The table below lists the effective electron mass, band gap and volume per atom of 20 crystals that contain indium. All values were calculated with LAK in VASP.

```
crystal     structure  electron mass (mₑ)  band gap (eV)  volume per atom (Å³)
GaInN2          P-4m2                0.09          0.821                 13.89
AlIn3N4          R-3m                0.14          1.420                 11.80
Sc2Ga2InN5       R-3m                0.51          2.259                 11.12
AlInO3       P6_3/mmc                0.30          3.164                 11.09
Al2In3P5        I-4m2                0.22          2.050                 24.16
Sc2Al2InN5       R-3m                0.59          2.012                 10.60
TaInO4           P2/c                1.10          4.370                 12.41
GaIn3P4         P-43m                0.11          1.506                 25.17
Al2InSb3         P3m1                0.07          0.990                 32.88
GaIn3N4          R-3m                0.11          0.870                 12.13
In3BN4           P3m1                0.08          0.512                 13.82
Al2Ga3InN6       P31m                0.23          2.794                 11.92
YScInN3          P3m1                0.51          1.746                 13.23
Y6ScInN8         R-3m                0.38          1.009                 14.36
Sc2InB2N5        R-3m                0.34          0.871                  9.56
In3As2P         I-4m2                0.04          0.574                 28.85
YAl10InN12        P-1                0.60          4.542                  9.31
ScInN2         P4/mmm                0.15          1.255                 12.35
GaIn4BN6           P3                0.11          0.779                 13.30
Ga3InP4         P-43m                0.15          1.873                 22.43
```

At the top end, the band gap of YAl10InN12 was 4.542 eV. At the bottom end was In3BN4, with a band gap of 0.512 eV. Crystals with a larger effective electron mass tended to have a larger band gap as well.

An exception to this was Y6ScInN8: its effective electron mass (0.38 mₑ) was larger than that of Ga3InP4 (0.15 mₑ), but its band gap (1.009 eV) was smaller than that of Ga3InP4 (1.873 eV). For the 3 crystals that contain boron, the mean band gap came to 0.721 eV, compared with 1.956 eV for all the others. With an effective electron mass of 0.59 mₑ, Sc2Al2InN5 was almost level with YAl10InN12, which had 0.60 mₑ. The band gap of the two, however, was 2.012 eV and 4.542 eV, a clear difference.